**Computed minimum direct gap and effective electron mass of selected crystals of three elements**

We computed the minimum direct gap and effective electron mass of 15 crystals of three elements with r2SCAN in the unnamed plane-wave code. The values are listed below. The geometries entering these calculations come from a prior relaxation with r2SCAN+D3(BJ). Unlike the other columns, the mean atomic mass does not come from the calculations but simply from the formula.

```
crystal          minimum direct gap (eV)  mean atomic mass (u)  electron mass (mₑ)
InAuF4 (Cmmm)                        0.3                    65                 0.5
GaAuF4 (Cmmm)                        0.8                    57                 0.6
In2SeS (P6_3mc)                      1.1                    85                 0.2
AlAuF4 (Cmmm)                        1.2                    50                 0.8
ScAuF4 (Cmmm)                        1.4                    53                 0.7
B2PN (Amm2)                          1.4                    17                 0.5
ScSiSe3 (R-3)                        1.6                    62                 0.9
Al2PN (P-6m2)                        1.7                    25                 0.2
Sn3SeS5 (R3)                         1.7                    66                 0.4
Hf3SeS5 (R3)                         1.8                    86                 0.6
NbBr3O (C2/m)                        1.8                    70                 2.1
ZnSn3O4 (Pmm2)                       1.9                    61                 0.5
MgSn3O4 (Pmm2)                       2.2                    56                 0.4
TaBr3O (C2/m)                        2.3                    87                 2.0
ZnH6C2 (P2_1/c)                      4.9                    11                 0.8
```

The minimum direct gap ranges from 0.3 eV for InAuF4 to 4.9 eV for ZnH6C2. The minimum direct gap does not follow the effective electron mass in any obvious way here. Consider AlAuF4 1.2 eV, GaAuF4 0.8 eV, InAuF4 0.3 eV. Here one element is exchanged for the one below it in the same group, and each exchange lowers the minimum direct gap. For the 4 crystals that contain fluorine, the mean minimum direct gap comes to 0.9 eV. The other crystals give a mean of 2.0 eV.